For 13 crystals that contain calcium, the densities were calculated with CHGNet 0.3.0 in the chgnet package and are given in the table. The mean atomic mass is not a result of the calculations but follows from the formula.

```
crystal                 density (g/cm³)  mean atomic mass (u)
Ca2As2O7 (C2/m)                     3.4                 31.09
Ca3HfMoO7 (I4mm)                    5.1                 42.22
CaGa2P2 (P6_3/mmc)                  3.8                 48.29
CaPd5 (P6/mmm)                      8.5                 95.36
CaF2 (fluorite)                     3.1                 26.02
BaCaHf2O6 (P4/mmm)                  7.3                 63.04
Ca2HfGeO6 (P4/mmm)                  5.7                 42.73
Ba2Ca2Cu3HgO8 (P4/mmm)              6.0                 54.63
CaCoCO2 (P4/mmm)                    4.5                 28.60
Sr2CaMoO6 (Fm-3m)                   4.6                 40.73
CaMnF4 (I4/mcm)                     3.5                 28.50
BaCaSn2O6 (P4/mmm)                  6.0                 51.08
Ca2ScVO6 (P2_1/c)                   3.8                 27.20
```

The mean atomic mass and the density tend to rise together across the table. The tendency does not hold for Ca2As2O7 and Ca2ScVO6. Although Ca2As2O7 has a higher mean atomic mass, 31.09 u against 27.20 u, its density of 3.4 g/cm³ is lower than the 3.8 g/cm³ of Ca2ScVO6.

The atoms of Ca2As2O7 are heavier on average, yet it is the less dense of the two. Its atoms take up more room, with a volume per atom of 15.120 Å³ against 11.921 Å³ for Ca2ScVO6. Density is mean atomic mass divided by volume per atom. The larger volume therefore accounts for the difference. CaGa2P2 and Sr2CaMoO6 also depart from the tendency. Although CaGa2P2 has the higher mean atomic mass of the two (48.29 u against 40.73 u), its density of 3.8 g/cm³ is lower than the 4.6 g/cm³ found for Sr2CaMoO6. One might expect CaGa2P2 to be denser, because its atoms are heavier. They also take up more room, however. The volume per atom is 21.202 Å³ for CaGa2P2 and 14.577 Å³ for Sr2CaMoO6. With density given by mass over volume per atom, this makes CaGa2P2 the less dense of the two. Of all entries, CaPd5 has the highest density (8.5 g/cm³) and CaF2 the lowest density (3.1 g/cm³). Averaged over the 3 crystals that contain barium, the density is 6.4 g/cm³. The remaining crystals average 4.6 g/cm³.